Mean nearest-neighbour distance and density for a set of crystals that contain boron

The values of mean nearest-neighbour distance and density in this table are calculated, not measured. They come from r2SCAN+SOC runs in the unnamed code for 10 crystals that contain boron. The mean atomic mass is given for reference. It follows from the formula alone.

\begin{tabular}{lrrr}
\hline
crystal & mean nearest-neighbour distance (Å) & density (g/cm³) & mean atomic mass (u) \\
\hline
B4C (R-3m) & 1.62 & 2.5 & 11.05 \\
Al6GaBP8 (F-43m) & 2.26 & 2.6 & 30.64 \\
B2PN (P3m1) & 1.70 & 3.1 & 16.65 \\
Ge2B13 (R-3m) & 1.80 & 3.4 & 19.05 \\
ScB3N4 (P-43m) & 1.69 & 3.6 & 16.68 \\
Ga3BP3N (Cm) & 1.99 & 4.3 & 40.86 \\
B2SbN (P3m1) & 1.79 & 5.4 & 39.35 \\
GaCu2BSe4 (I-4) & 2.21 & 5.6 & 65.44 \\
InGeB (P6\_3/mmc) & 2.46 & 5.9 & 66.09 \\
Ga3InBBi5 (R3m) & 2.67 & 7.3 & 137.97 \\
\hline
\end{tabular}

Of all entries, Ga3InBBi5 shows the largest mean nearest-neighbour distance (2.67 Å). The smallest mean nearest-neighbour distance belongs to B4C (1.62 Å). Sorting by mean nearest-neighbour distance roughly sorts by mean atomic mass in the same direction. The match is not exact. Al6GaBP8 has a larger mean nearest-neighbour distance than Ga3BP3N, at 2.26 Å against 1.99 Å. Yet its mean atomic mass is lower, at 30.64 u against 40.86 u.